# Ionisation energy and electron affinity for a set of films that contain oxygen

This entry collects calculated values of the ionisation energy and electron affinity for 7 films that contain oxygen. All calculations were carried out in SIESTA at the PBE level. All structures used here were previously relaxed with LDA.

```
crystal,crystal structure,film,ionisation energy (eV),electron affinity (eV)
YCoO3(11-20),R-3c,5.3 Å,4.62,4.5
Mg3Zn2O5(100),C2/m,4.3 Å,3.84,3.8
CdO(10-10),wurtzite,6.2 Å,5.84,5.1
ZrHfO4(010),Pmmn,5.3 Å,4.34,1.9
SnSiO4(010),Cmmm,15.9 Å,7.06,5.4
ZrO2(010),P2_1/c,10.4 Å,3.29,0.9
LaYO3(11-20),P-3m1,3.8 Å,4.09,0.8
```

Taken as a whole, the data suggest that a larger electron affinity is usually accompanied by a higher ionisation energy. One departure from this pattern concerns Mg3Zn2O5(100) and ZrHfO4(010). The electron affinity of Mg3Zn2O5(100) is larger (3.8 eV against 1.9 eV), while its ionisation energy is lower (3.84 eV against 4.34 eV).